Data set: formation energy and mean nearest-neighbour distance of crystals that contain nitrogen

For each of 14 crystals that contain nitrogen, the file records the formation energy and mean nearest-neighbour distance as calculated with PET-OMat-S using UPET 0.3.1.

```
crystal,structure,formation energy (eV/atom),mean nearest-neighbour distance (Å)
Sc3AlN4,P2_1/m,-1.73,2.18
ScAlN2,Cm,-1.56,1.95
Al5GaN6,P3m1,-1.30,1.91
Sc3AlInN5,Cmcm,-1.28,2.16
ZrV2CN2,P3m1,-0.98,2.13
Ti2InCN2,Cm,-0.63,2.14
Al2GaP2N,Cm,-0.61,2.09
Al2Ga2AsN3,Pm,-0.53,1.99
Al3GaAs2N2,P-4m2,-0.44,2.16
Ga3AsPN,P2_1,-0.32,2.14
CrFeN2,P3m1,-0.26,1.86
VSnN2,R-3m,-0.15,2.20
AlIn5N6,P3m1,-0.14,2.11
Si3Pb3N8,Pm,0.12,1.86
```

Of the crystals listed, Sc3AlN4 has the lowest formation energy (-1.73 eV/atom) and Si3Pb3N8 the highest (0.12 eV/atom). Across these entries, formation energy does not follow mean nearest-neighbour distance in any obvious way. Averaged over the 3 entries that contain scandium, the formation energy is -1.52 eV/atom, compared with -0.48 eV/atom for the rest.